## Net spin moment per atom, density of states near the Fermi level and density for a set of crystals that contain tantalum

Shown below are 7 crystals that contain tantalum with their net spin moment per atom, density of states near the Fermi level and density. All values were calculated with PBE using VASP 6.6.1.

```
crystal     structure  net moment per atom (μB)  DOS within 0.2 eV of the Fermi level (states/eV per atom)  density (g/cm³)
TaMnP2          P-3m1                     0.503                                                      0.521             8.59
TaMoO4           Cmmm                     0.483                                                      0.364             7.84
TaCrC2           R-3m                     0.454                                                      0.467            10.57
TiTaN2O          Fmmm                     0.198                                                      0.460             7.76
TaNiN2          P-6m2                     0.175                                                      0.824            10.81
TaCr2CN2         Amm2                     0.105                                                      0.423             9.78
TaCo3Ir3Mo         Pm                     0.102                                                      0.721            15.87
```

The density of states near the Fermi level ranges from 0.364 states/eV per atom for TaMoO4 to 0.824 states/eV per atom for TaNiN2. There is a tendency for a higher density of states near the Fermi level to go with a higher density. The trend does not hold everywhere. Compared with TaCrC2, TaMnP2 has a higher density of states near the Fermi level (0.521 states/eV per atom against 0.467 states/eV per atom), but its density is lower (8.59 g/cm³ against 10.57 g/cm³). Measured volumes are usually slightly smaller than those from PBE, and measured densities correspondingly slightly higher.